Point defects in crystals that contain oxygen: outward shift of the neighbours, maximum shift of a host atom and defect formation energy

This page collects outward shift of the neighbours, maximum shift of a host atom and defect formation energy for 13 point defects in crystals that contain oxygen. All values come from MACE-MPA-0 calculations in MACE.

| crystal | crystal structure | defect | mean outward shift of neighbours (Å) | max. shift of a host atom (Å) | defect formation energy (eV) |
|---|---|---|---|---|---|
| Zr4O | Pm-3m | Zr vacancy (14-fold site), cell of 39 atoms | 0.016 | 0.06 | 0.8 |
| MgAlInO4 | R3m | O vacancy (next to 3 Al), cell of 27 atoms | -0.083 | 0.08 | 6.9 |
| Zn2SnO4 | spinel | O vacancy, cell of 27 atoms | 0.074 | 0.19 | 2.8 |
| Al3GaO6 | R-3 | Al vacancy (site 2 of 2), cell of 39 atoms | 0.159 | 0.19 | 11.2 |
| Ba2SrHf3O9 | Cmmm | O vacancy (site 3 of 4), cell of 29 atoms | 0.037 | 0.20 | 6.6 |
| Sr2Zr7O16 | R-3 | O vacancy (site 1 of 4), cell of 24 atoms | 0.179 | 0.21 | 6.4 |
| CaPt3O4 | Pm-3n | Pt-on-Ca antisite, cell of 32 atoms | 0.137 | 0.36 | 7.9 |
| Y2O3 | Ia-3 | Y vacancy (site 2 of 2), cell of 39 atoms | 0.356 | 0.37 | 2.7 |
| Mg2ZnO3 | Cc | Zn vacancy, cell of 35 atoms | 0.217 | 0.37 | 4.5 |
| Ba2Hg3Pd7O14 | C2/m | O vacancy (site 5 of 5), cell of 25 atoms | -0.252 | 0.40 | 1.8 |
| Zn3CdO4 | Cm | O vacancy (site 8 of 8), cell of 31 atoms | -0.153 | 0.54 | 3.7 |
| HfSi2SnO8 | Cmm2 | O vacancy (site 3 of 4), cell of 23 atoms | 0.265 | 0.66 | 4.9 |
| SiGe2SnO8 | P1 | O vacancy (site 2 of 8), cell of 35 atoms | -0.244 | 1.03 | 3.7 |

The maximum shift of a host atom ranges from 0.06 Å for the Zr vacancy in Zr4O to 1.03 Å for the O vacancy in SiGe2SnO8. We find no clear link between maximum shift of a host atom and defect formation energy in these data. Each defect is neutral, and its energy counts atoms exchanged with the pure elements.